**Mean nearest-neighbour distance and surface energy of films with (100) faces that contain carbon, calculated values**

I calculated the mean nearest-neighbour distance and surface energy of 9 films with (100) faces that contain carbon with PET-OMAD-S in UPET. The results are in the table.

```
crystal       crystal structure    film  mean nearest-neighbour distance (Å)  surface energy (J/m²)
TaNbC2(100)                C2/m  11.1 Å                                2.159                  3.331
NbW2CN2(100)                 C2   6.1 Å                                2.078                  3.136
TiMo3CN(100)               Imm2   8.5 Å                                2.042                  2.180
Hf4CN2(100)               I-4m2   4.5 Å                                2.192                  1.677
Si3GeC2(100)              I-4m2   4.9 Å                                1.950                  1.595
Si3Ge2C(100)              I-4m2   7.2 Å                                2.140                  1.083
LiC(100)                   Immm   9.1 Å                                1.707                  0.552
Li2CN2(100)              I4/mmm   3.7 Å                                1.528                  0.374
CsCSN(100)                 Pnma  12.3 Å                                1.775                  0.100
```

The mean nearest-neighbour distance ranges from 1.528 Å for Li2CN2(100) to 2.192 Å for Hf4CN2(100). There is a tendency for the mean nearest-neighbour distance to be larger in crystals whose surface energy is higher. Compare NbW2CN2(100) with Hf4CN2(100): surface energy 3.136 J/m² against 1.677 J/m², mean nearest-neighbour distance 2.078 Å against 2.192 Å. The surface energy of NbW2CN2(100) is higher, and still its mean nearest-neighbour distance is smaller.